Using PBE in VASP, we obtained the density of states near the Fermi level and surface energy of 8 films with (11-20) faces that contain hydrogen. The table shows them.

```
crystal,crystal structure,film,DOS within 0.2 eV of the Fermi level (states/eV per atom),surface energy (J/m²)
LiAgH3(11-20),R3c,7.5 Å,0.08,0.22
MoPH(11-20),P-6m2,7.6 Å,0.39,1.54
LaScH4(11-20),R-3m,5.5 Å,0.40,0.79
LaNiSnH2(11-20),P6_3/mmc,8.9 Å,0.54,1.08
HfTiH4(11-20),R-3m,6.6 Å,0.55,1.60
NiHI(11-20),P6_3/mmc,8.8 Å,0.65,0.23
TiMoHN(11-20),R3m,8.9 Å,0.67,2.29
Ni2H(11-20),R-3m,6.4 Å,1.10,1.92
```

The surface energy largely follows the density of states near the Fermi level. Crystals with a higher density of states near the Fermi level mostly show a higher surface energy. An exception is NiHI(11-20). Its density of states near the Fermi level of 0.65 states/eV per atom is higher than the 0.39 states/eV per atom of MoPH(11-20). Its surface energy of 0.23 J/m² is lower than the 1.54 J/m² of MoPH(11-20). On average, the density of states near the Fermi level is 0.76 states/eV per atom for the 3 crystals that contain nickel. For the rest, it is 0.42 states/eV per atom. For density of states near the Fermi level, Ni2H(11-20) stands at the top with 1.10 states/eV per atom. LiAgH3(11-20) stands at the bottom with 0.08 states/eV per atom.